This table holds formation energy and mean nearest-neighbour distance for 9 crystals that contain vanadium. The values come from r2SCAN calculations run in VASP 6.6.1.

```
crystal    structure  formation energy (eV/atom)  mean nearest-neighbour distance (Å)
V2Ga          I4/mmm                     -0.2470                               2.5694
V2AlC       P6_3/mmc                     -0.6186                               2.1896
Hf2VWC4         C2/m                     -0.7062                               2.1874
TaNb4VN6         P-6                     -1.3265                               2.0723
Zr2V2SeS7         Cm                     -1.3295                               2.3999
HfTaVN3         P3m1                     -1.3665                               2.1611
V2GaInO8         P-1                     -2.2867                               1.8196
TaVO5            P-1                     -2.7668                               1.7994
Ti2NbVO8        Cmm2                     -3.0909                               1.9487
```

The highest formation energy in the table belongs to V2Ga, at -0.2470 eV/atom. At the other end is Ti2NbVO8, with -3.0909 eV/atom. In most pairs, the crystal with the higher formation energy also has the larger mean nearest-neighbour distance. An exception appears with Hf2VWC4 (formation energy -0.7062 eV/atom, mean nearest-neighbour distance 2.1874 Å) and Zr2V2SeS7 (formation energy -1.3295 eV/atom, mean nearest-neighbour distance 2.3999 Å): the crystal with the higher formation energy, Hf2VWC4, has the smaller mean nearest-neighbour distance.